# Computed band gap and surface energy of films that contain arsenic

This table gives the band gap and surface energy of 12 films that contain arsenic. The values are results of calculations with PBEsol in GPAW.

| crystal | crystal structure | film | band gap (eV) | surface energy (J/m²) |
|---|---|---|---|---|
| ZnSiSbAs(11-20) | R3m | 6.1 Å | 0.0 | 0.62 |
| ZrHfAs4(100) | Pmn2_1 | 5.5 Å | 0.0 | 1.46 |
| CaMnFeAs2(100) | I-4m2 | 3.8 Å | 0.0 | 1.20 |
| SrFe2As2(101) | I4/mmm | 11.1 Å | 0.0 | 1.22 |
| HfTiGa2As2(100) | C2 | 4.4 Å | 0.0 | 1.00 |
| In3AsP2(100) | I-4m2 | 6.3 Å | 0.4 | 0.69 |
| GaIn3Sb2As2(010) | Cm | 11.0 Å | 0.5 | 0.50 |
| AlIn2AsP2(11-20) | P3m1 | 6.1 Å | 0.5 | 0.72 |
| CdGeAs2(110) | I-42d | 16.8 Å | 0.5 | 0.59 |
| GaIn2As3(100) | Imm2 | 8.4 Å | 1.0 | 0.57 |
| InBAsP(11-20) | P3m1 | 3.7 Å | 1.0 | 0.35 |
| Ga2SbAs(11-20) | P3m1 | 8.3 Å | 1.0 | 0.48 |

An inverse trend is visible. Crystals with a higher surface energy mostly show a smaller band gap. Compare AlIn2AsP2(11-20) and ZnSiSbAs(11-20). The surface energy of AlIn2AsP2(11-20) is higher, at 0.72 J/m² against 0.62 J/m². Yet its band gap is larger: 0.5 eV against 0.0 eV.